The table lists the ionisation energy, electron affinity and minimum direct gap of 16 films that contain aluminium. All values were calculated with WC in SIESTA. Structures were relaxed beforehand with PBEsol.

| crystal | crystal structure | film | ionisation energy (eV) | electron affinity (eV) | minimum direct gap (eV) |
|---|---|---|---|---|---|
| Sc3Al2N5(010) | Immm | 6.6 Å | 3.781 | 2.9 | 0.837 |
| ScAlN2(11-20) | P3m1 | 5.0 Å | 4.131 | 2.3 | 1.895 |
| Al2TeC(11-20) | R3m | 9.1 Å | 4.279 | 3.9 | 0.553 |
| Al4C3(11-20) | R-3m | 6.7 Å | 4.715 | 3.3 | 1.657 |
| AlIn2As3(010) | Imm2 | 6.3 Å | 4.951 | 4.5 | 0.901 |
| AlGaSbAs(11-20) | P3m1 | 8.4 Å | 4.969 | 3.8 | 1.290 |
| Al3Ga2InAs6(010) | Cm | 6.1 Å | 5.185 | 4.9 | 0.426 |
| GaAlAs2(11-20) | P3m1 | 10.0 Å | 5.205 | 3.9 | 1.560 |
| AlAs(110) | zinc blende | 18.1 Å | 5.265 | 4.4 | 1.474 |
| AlGa4AsP4(11-20) | R3m | 5.8 Å | 5.320 | 5.0 | 0.435 |
| AlGaPN(11-20) | P3m1 | 3.5 Å | 5.514 | 3.1 | 2.462 |
| Al5As3P2(100) | I-4m2 | 4.0 Å | 5.574 | 3.6 | 2.137 |
| AlB2N3(100) | I-4m2 | 5.4 Å | 5.728 | 3.8 | 2.811 |
| AlInO3(11-20) | R3m | 9.7 Å | 5.728 | 4.4 | 1.398 |
| Y2ScAlO6(11-20) | P-6m2 | 3.5 Å | 5.793 | 2.0 | 3.832 |
| Al5GaN6(10-10) | P31m | 9.4 Å | 5.867 | 3.0 | 2.901 |

The electron affinity tends to fall as the minimum direct gap rises. Some crystals do not follow this. AlB2N3(100) has a larger minimum direct gap than Sc3Al2N5(010), at 2.811 eV against 0.837 eV. Yet its electron affinity is larger, at 3.8 eV against 2.9 eV. The minimum direct gap ranges from 0.426 eV for Al3Ga2InAs6(010) to 3.832 eV for Y2ScAlO6(11-20).